Table of product of resistivity and mean free path, formation energy and c-axis Drude plasma energy for crystals of three elements

This table covers 10 crystals of three elements. The product of resistivity and mean free path, formation energy and c-axis Drude plasma energy shown for each were calculated with r2SCAN, with the unnamed code as the code.

<table>
<tr><th>crystal</th><th>structure</th><th>resistivity × mean free path (×10⁻¹⁶ Ω m²)</th><th>formation energy (eV/atom)</th><th>c-axis Drude plasma energy (eV)</th></tr>
<tr><td>Sc2TeSe</td><td>R-3m</td><td>22.238</td><td>-1.572</td><td>1.7</td></tr>
<tr><td>Sc2AlGa</td><td>P4/mmm</td><td>18.954</td><td>-0.560</td><td>3.8</td></tr>
<tr><td>AlGaCo2</td><td>P4/mmm</td><td>17.519</td><td>-0.363</td><td>3.5</td></tr>
<tr><td>CoNiSi4</td><td>P4/mmm</td><td>14.562</td><td>-0.432</td><td>5.5</td></tr>
<tr><td>ZrTiGe</td><td>I4/mmm</td><td>13.788</td><td>-0.517</td><td>3.2</td></tr>
<tr><td>TaSiGe</td><td>P4/nmm</td><td>13.415</td><td>-0.250</td><td>4.8</td></tr>
<tr><td>TaWGe</td><td>P4/nmm</td><td>12.074</td><td>-0.039</td><td>2.9</td></tr>
<tr><td>Nb3AlCu2</td><td>P4/mmm</td><td>10.752</td><td>-0.082</td><td>2.2</td></tr>
<tr><td>CuPdSn2</td><td>P-3m1</td><td>10.420</td><td>-0.247</td><td>6.3</td></tr>
<tr><td>NiIrRu2</td><td>P3m1</td><td>5.991</td><td>0.040</td><td>6.3</td></tr>
</table>

The product of resistivity and mean free path and the formation energy mostly move in opposite directions here. A crystal with a larger product of resistivity and mean free path usually has a lower formation energy. One exception is AlGaCo2 compared with ZrTiGe: AlGaCo2 has the larger product of resistivity and mean free path of the two (17.519 ×10⁻¹⁶ Ω m² against 13.788 ×10⁻¹⁶ Ω m²), yet its formation energy is higher (-0.363 eV/atom against -0.517 eV/atom). The formation energy is highest for NiIrRu2 (0.040 eV/atom) and lowest for Sc2TeSe (-1.572 eV/atom).